The maximum zone-centre phonon frequency without LO shift, minimum optical phonon frequency and mean nearest-neighbour distance below were calculated for 11 crystals of two elements with r2SCAN, using VASP.

| crystal | structure | max. phonon at Γ, no LO shift (cm⁻¹) | min. optical phonon at Γ (cm⁻¹) | mean nearest-neighbour distance (Å) |
|---|---|---|---|---|
| WP | WC type | 404.48 | 395 | 2.46 |
| HfS | WC type | 317.79 | 302 | 2.60 |
| ScN | P6_3/mmc | 519.71 | 266 | 2.15 |
| Al2Ni | CdI2 type | 371.32 | 177 | 2.46 |
| AlNi | C2/m | 398.94 | 156 | 2.44 |
| Al3Pd2 | P-3m1 | 338.17 | 149 | 2.53 |
| IrSb3 | Im-3 | 211.32 | 85 | 2.64 |
| BaPd2 | cubic Laves | 185.48 | 83 | 3.00 |
| Hg2Pt | P4/mmm | 159.10 | 51 | 2.81 |
| LaHg2 | P6/mmm | 117.52 | 44 | 3.08 |
| SbSe3 | P4/mmm | 116.18 | 43 | 2.85 |

The highest minimum optical phonon frequency belongs to WP (395 cm⁻¹), the lowest to SbSe3 (43 cm⁻¹). A higher maximum zone-centre phonon frequency without LO shift tends to go with a higher minimum optical phonon frequency.

Against this tendency, the maximum zone-centre phonon frequency without LO shift of AlNi exceeds that of HfS (398.94 cm⁻¹ against 317.79 cm⁻¹), while its minimum optical phonon frequency is lower: 156 cm⁻¹ against 302 cm⁻¹. WP and AlNi have nearly the same maximum zone-centre phonon frequency without LO shift (404.48 cm⁻¹ and 398.94 cm⁻¹) but clearly different minimum optical phonon frequencies (395 cm⁻¹ and 156 cm⁻¹).